Calculated minimum direct gap, ionisation energy and electron affinity for films with (010) faces that contain phosphorus

This brief covers 12 films with (010) faces that contain phosphorus. Their minimum direct gap, ionisation energy and electron affinity were calculated with PBE, run in Quantum ESPRESSO.

```json
[
  {"crystal": "Ga4SbAs2P(010)", "crystal structure": "Cm", "film": "10.3 Å", "minimum direct gap (eV)": 0.77, "ionisation energy (eV)": 4.882, "electron affinity (eV)": 4.11},
  {"crystal": "Al2InSbP2(010)", "crystal structure": "–", "film": "12 Å, Sb at the surface", "minimum direct gap (eV)": 0.87, "ionisation energy (eV)": 4.431, "electron affinity (eV)": 4.12},
  {"crystal": "Al5Ga5In5As9P6(010)", "crystal structure": "–", "film": "10 Å, P at the surface", "minimum direct gap (eV)": 0.94, "ionisation energy (eV)": 5.098, "electron affinity (eV)": 4.27},
  {"crystal": "Al5SbAs3P(010)", "crystal structure": "Imm2", "film": "8.2 Å", "minimum direct gap (eV)": 1.16, "ionisation energy (eV)": 4.975, "electron affinity (eV)": 4.22},
  {"crystal": "Ga3AsP2(010)", "crystal structure": "Imm2", "film": "17.8 Å", "minimum direct gap (eV)": 1.21, "ionisation energy (eV)": 5.099, "electron affinity (eV)": 4.12},
  {"crystal": "AlGa2SbPN(010)", "crystal structure": "–", "film": "7 Å, Sb at the surface", "minimum direct gap (eV)": 1.50, "ionisation energy (eV)": 5.120, "electron affinity (eV)": 3.62},
  {"crystal": "Al4GaAsP4(010)", "crystal structure": "Cm", "film": "7.9 Å", "minimum direct gap (eV)": 1.52, "ionisation energy (eV)": 5.599, "electron affinity (eV)": 4.27},
  {"crystal": "AlGa4P5(010)", "crystal structure": "Imm2", "film": "9.7 Å", "minimum direct gap (eV)": 1.56, "ionisation energy (eV)": 5.453, "electron affinity (eV)": 4.44},
  {"crystal": "AlGaInP3(010)", "crystal structure": "Imm2", "film": "8.0 Å", "minimum direct gap (eV)": 1.58, "ionisation energy (eV)": 5.381, "electron affinity (eV)": 4.10},
  {"crystal": "AlGa2As2P(010)", "crystal structure": "Imm2", "film": "4.0 Å", "minimum direct gap (eV)": 1.79, "ionisation energy (eV)": 5.323, "electron affinity (eV)": 3.54},
  {"crystal": "AlGa2P2N(010)", "crystal structure": "–", "film": "7 Å, P at the surface", "minimum direct gap (eV)": 1.82, "ionisation energy (eV)": 5.534, "electron affinity (eV)": 3.79},
  {"crystal": "AlGa2InP4(010)", "crystal structure": "Cm", "film": "4.0 Å", "minimum direct gap (eV)": 2.11, "ionisation energy (eV)": 5.671, "electron affinity (eV)": 3.67}
]
```

The largest minimum direct gap belongs to AlGa2InP4(010) and the smallest minimum direct gap to Ga4SbAs2P(010). As a tendency, a larger minimum direct gap goes with a higher ionisation energy. For AlGa2As2P(010) and Al4GaAsP4(010) the order is different: AlGa2As2P(010) has the larger minimum direct gap (1.79 eV versus 1.52 eV), while its ionisation energy (5.323 eV) is lower than that of Al4GaAsP4(010) (5.599 eV). Crystals that contain antimony (4 in the table) average 1.07 eV in minimum direct gap, and the rest 1.57 eV.